Maximum atomic spin moment and gap between filled and empty levels of point defects in crystals that contain indium, calculated values

Here are the calculated maximum atomic spin moment and gap between filled and empty levels for 11 point defects in crystals that contain indium, obtained with r2SCAN in GPAW 26.7.0. The structures used here were relaxed beforehand with PBE.

| crystal | crystal structure | defect | max. spin moment of an atom (μB) | gap between filled and empty levels (eV) |
|---|---|---|---|---|
| Ga5In2As7 | Cm | As-on-Ga antisite (site 3 of 5), cell of 28 atoms | 0.01 | 0.00 |
| Ga4InAs5 | R3m | As vacancy (site 2 of 5), cell of 29 atoms | 0.07 | 0.00 |
| Al3InO6 | R3 | Zn-doped, cell of 40 atoms | 0.09 | 0.00 |
| In2CdSe4 | P-42m | In vacancy, cell of 27 atoms | 0.09 | 0.00 |
| AlInO3 | R32 | 25% Cd | 0.09 | 0.00 |
| InAlN2 | Pmc2_1 | Cd-doped, +0.8% biaxial strain in the (001) plane, cell of 32 atoms | 0.12 | 0.02 |
| GaInSe2 | – | Pb-doped, sheet, cell of 36 atoms | 0.17 | 0.13 |
| Ga5InN6 | P3m1 | Ga vacancy (site 5 of 5), cell of 35 atoms | 0.28 | 0.11 |
| Ga2InN3 | P3m1 | In vacancy (site 1 of 2), cell of 35 atoms | 0.33 | 0.00 |
| GaInS3 | Cm | 25% Ti | 0.69 | 0.39 |
| GaIn2As2P | Imm2 | Ti-doped, cell of 30 atoms | 0.73 | 0.05 |

There is a tendency for the maximum atomic spin moment to be larger in crystals whose gap between filled and empty levels is larger. Cd-doped InAlN2 and the In vacancy in Ga2InN3 go against this. The gap between filled and empty levels of Cd-doped InAlN2 is larger (0.02 eV against 0.00 eV), but its maximum atomic spin moment is smaller (0.12 μB against 0.33 μB). For the 7 crystals that contain gallium, the maximum atomic spin moment averages 0.33 μB. The remaining crystals average 0.10 μB. The maximum atomic spin moment ranges from 0.01 μB for the As-on-Ga antisite in Ga5In2As7 to 0.73 μB for Ti-doped GaIn2As2P.